These are my PBEsol results from VASP 6.6.1 for 12 crystals that contain zinc, listing the density and mean nearest-neighbour distance of each.

```
crystal               density (g/cm³)  mean nearest-neighbour distance (Å)
Ba2ZnN2 (I4/mmm)                 5.52                                2.143
V2ZnCdS7 (C2)                    3.38                                2.184
ZnBeSe2 (I-42d)                  4.95                                2.284
ZnCuP (half-Heusler)             6.06                                2.423
Zn2Cd3TeS4 (I-4m2)               5.00                                2.452
Mg2ZnHgTe2S2 (Fmm2)              4.89                                2.485
Zn5CdAs4 (P-42m)                 5.88                                2.532
V3ZnCu3Pd (P4mm)                 8.45                                2.558
LiZn2Al2 (P4/nmm)                3.67                                2.590
ZnPb3Se2S2 (P3m1)                6.20                                2.640
Mg4ZnHgAs4 (P3m1)                5.34                                2.668
Ba2ZnAs2 (Ibam)                  5.50                                2.829
```

In this set, the density and the mean nearest-neighbour distance don't seem to be connected in any obvious way. The density ranges from 3.38 g/cm³ for V2ZnCdS7 up to 8.45 g/cm³ for V3ZnCu3Pd.